For 17 crystals that contain nickel, the density, longitudinal speed of sound and elastic constant C11 were calculated with PET-OMat-S. The calculations were done in UPET 0.3.1. The table shows the results.

```
crystal,structure,density (g/cm³),longitudinal speed of sound (km/s),C11 (GPa)
CoNiMo6,Pm-3,9.928,6.0,411.3
NiAgRu2,R-3m,10.922,5.3,367.7
FeCoNi2,R-3m,8.762,5.7,310.0
Ni3Pd,P-6m2,9.668,5.3,289.3
Fe4Co3Ni,I4/mmm,8.305,5.2,280.8
Nb2Ni3Ag,R-3m,9.126,5.4,279.9
AlCoNi2,R3m,7.316,6.0,274.3
NiH,rock salt,7.748,6.1,273.8
FeNi4Pd2Pt,P4mm,11.363,4.9,239.6
Ti2NiSi6,I4/mmm,3.896,7.9,204.7
Mn4Ga5Ni,P4/mmm,7.885,4.8,200.5
Al2Ni2Ag,R-3m,6.696,5.2,176.0
In3Ni6Cu2Ag,P-6m2,8.059,4.5,172.9
NiSe,NiAs type,7.425,4.4,151.8
Al5NiPt,R3m,6.169,5.0,140.5
MgNi2Sb,Heusler,7.442,4.6,130.7
In4Ni,I4_1/a,7.382,3.1,92.6
```

The longitudinal speed of sound and the elastic constant C11 seem to rise together. There may be exceptions to this. The trend does not hold for Ti2NiSi6 and NiAgRu2. Ti2NiSi6 has a longitudinal speed of sound of 7.9 km/s, while NiAgRu2 has 5.3 km/s. However, Ti2NiSi6 has an elastic constant C11 of 204.7 GPa, which is lower than the 367.7 GPa of NiAgRu2. The longitudinal speed of sound ranges from 3.1 km/s for In4Ni to 7.9 km/s for Ti2NiSi6.